Let's start with the table. It holds the minimum direct gap, surface energy and mean nearest-neighbour distance of 10 films with (110) faces that contain oxygen, all computed with PBE in VASP.

| crystal | crystal structure | film | minimum direct gap (eV) | surface energy (J/m²) | mean nearest-neighbour distance (Å) |
|---|---|---|---|---|---|
| SiO2(110) | C222_1 | 4.4 Å | 5.413 | 0.545 | 1.64 |
| Lu2Si2O7(110) | C2/m | 10.7 Å | 4.013 | 0.937 | 1.74 |
| SiGeO4(110) | I4_1md | 4.4 Å | 3.067 | 0.756 | 1.75 |
| MgO(110) | zinc blende | 11.4 Å | 3.025 | 1.319 | 1.95 |
| Mg3ZnO4(110) | P4/mmm | 10.7 Å | 2.763 | 0.797 | 2.12 |
| LiCuO(110) | I4/mmm | 6.0 Å | 1.717 | 0.313 | 1.89 |
| SnO2(110) | I-42d | 6.2 Å | 1.688 | 0.448 | 2.02 |
| In2Ge2O7(110) | C2/m | 15.9 Å | 1.646 | 0.765 | 1.84 |
| Cd2Sn3O8(110) | C2/m | 10.9 Å | 0.975 | 0.899 | 2.08 |
| CdO(110) | zinc blende | 7.3 Å | 0.681 | 0.688 | 2.16 |

If you sort by minimum direct gap, the mean nearest-neighbour distance tends to drop as you go along. It is a tendency, not a strict rule. Not every pair fits. For Mg3ZnO4(110) the minimum direct gap is 2.763 eV and for In2Ge2O7(110) it is 1.646 eV, so Mg3ZnO4(110) is ahead there. Its mean nearest-neighbour distance, however, is larger: 2.12 Å for Mg3ZnO4(110), 1.84 Å for In2Ge2O7(110). The minimum direct gap spans from 0.681 eV for CdO(110) up to 5.413 eV for SiO2(110).